This table holds ionisation energy, electron affinity and band gap for 14 films that contain oxygen. The calculations used PBEsol as implemented in VASP 6.6.1.

```
crystal           crystal structure                    film  ionisation energy (eV)  electron affinity (eV)  band gap (eV)
ScIn2Cu3O6(010)                C2/m                   4.9 Å                     4.6                     3.9          0.768
TiO2(001)                  I4_1/amd                  14.3 Å                     6.2                     4.8          1.390
Na2PbO2(010)             P2_12_12_1                   6.8 Å                     3.7                     2.3          1.456
Al2GaInO6(10-10)              P-3m1                   8.2 Å                     6.1                     4.4          1.678
Al2Ga2SiO8(001)                C2/m                  22.4 Å                     6.6                     4.9          1.762
MgAlInO4(11-20)                 R3m                   6.6 Å                     5.9                     4.0          1.911
ScGa3O6(0001)                     –  9 Å, Sc at the surface                     3.9                     1.3          2.582
Sc2BiBrO4(101)               P4/mmm                  10.8 Å                     5.6                     3.0          2.639
BaTa2O6(100)                   Pbam                   9.1 Å                     5.9                     3.1          2.745
NaVO3(001)                     C2/c                   8.3 Å                     6.9                     4.0          2.959
MgSiO3(100)                    Pnma                   7.4 Å                     6.5                     3.1          3.352
ZrO2(100)                  P4_2/nmc                  14.3 Å                     5.8                     2.3          3.438
CaAl2O4(010)                 P2_1/m                   5.7 Å                     5.5                     1.6          3.831
ZrSiO4(001)                  I4_1/a                   7.8 Å                     7.5                     3.3          4.179
```

Across the table, the ionisation energy ranges from 3.7 eV for Na2PbO2(010) to 7.5 eV for ZrSiO4(001). Crystals with a larger electron affinity mostly have a higher ionisation energy as well.

TiO2(001) is an exception. Its electron affinity is larger than that of ZrSiO4(001) (4.8 eV against 3.3 eV), but its ionisation energy is lower (6.2 eV against 7.5 eV). A further case is MgAlInO4(11-20) against MgSiO3(100). With 4.0 eV, MgAlInO4(11-20)'s electron affinity is larger than the 3.1 eV of MgSiO3(100). Even so, MgAlInO4(11-20)'s ionisation energy of 5.9 eV is lower than the 6.5 eV of MgSiO3(100).